# Net spin moment per atom and density of states near the Fermi level for crystals of the Cu3Au type: calculated values

Below, the net spin moment per atom and density of states near the Fermi level are listed for 9 crystals of the Cu3Au type. These values were obtained from calculations with PBEsol+SOC in VASP 6.6.1. All structures used here had first been relaxed with PBEsol.

```
crystal	net moment per atom (μB)	DOS within 0.2 eV of the Fermi level (states/eV per atom)
Mn3Ge	1.3	1.122
CoPt3	0.7	1.383
FeCo3	1.8	1.128
CrRh3	0.3	0.920
AlNi3	0.2	0.920
Co3Rh	1.4	1.414
Ni3Pt	0.5	1.672
Fe3Sn	1.6	0.922
AlCo3	0.9	1.591
```

Of all crystals listed, FeCo3 has the largest net spin moment per atom, at 1.8 μB, and AlNi3 the smallest, at 0.2 μB. In this table, the net spin moment per atom does not follow the density of states near the Fermi level in any clear way. CrRh3 and Fe3Sn have nearly the same density of states near the Fermi level (0.920 states/eV per atom and 0.922 states/eV per atom), but clearly different net spin moments per atom: 0.3 μB and 1.6 μB.